### Point defects in crystals that contain barium and their calculated maximum gap near the Fermi level and maximum atomic spin moment

The following table reports calculated maximum gap near the Fermi level and maximum atomic spin moment for 6 point defects in crystals that contain barium. The calculations were made with revPBE, and SIESTA was used throughout. Structural relaxation preceded these calculations and was carried out with PBE.

```
crystal    crystal structure                                      defect  max. gap near the Fermi level (eV)  max. spin moment of an atom (μB)
BaIF                  P4/nmm                  Te-doped, cell of 24 atoms                                 3.6                               0.7
Ba2LaSbO6                R-3                   P-doped, cell of 40 atoms                                 1.9                               0.7
BaTiO3                  P4mm  O vacancy (next to 1 Ti), cell of 29 atoms                                 1.8                               0.4
Ba2HfO4               I4/mmm           Cu interstitial, cell of 36 atoms                                 1.6                               0.3
BaNaPdH3            P6_3/mmc                  Ca-doped, cell of 36 atoms                                 1.2                               0.1
Ba2TiO4               I4/mmm            H interstitial, cell of 36 atoms                                 0.9                               0.4
```

The maximum atomic spin moment generally increases with the maximum gap near the Fermi level. Where the maximum gap near the Fermi level is larger, the maximum atomic spin moment is for the most part larger too. An exception is found in the Cu interstitial in Ba2HfO4 and the H interstitial in Ba2TiO4. The maximum gap near the Fermi level of the Cu interstitial in Ba2HfO4 is larger (1.6 eV against 0.9 eV), but its maximum atomic spin moment, at 0.3 μB, is smaller than that of the H interstitial in Ba2TiO4, at 0.4 μB.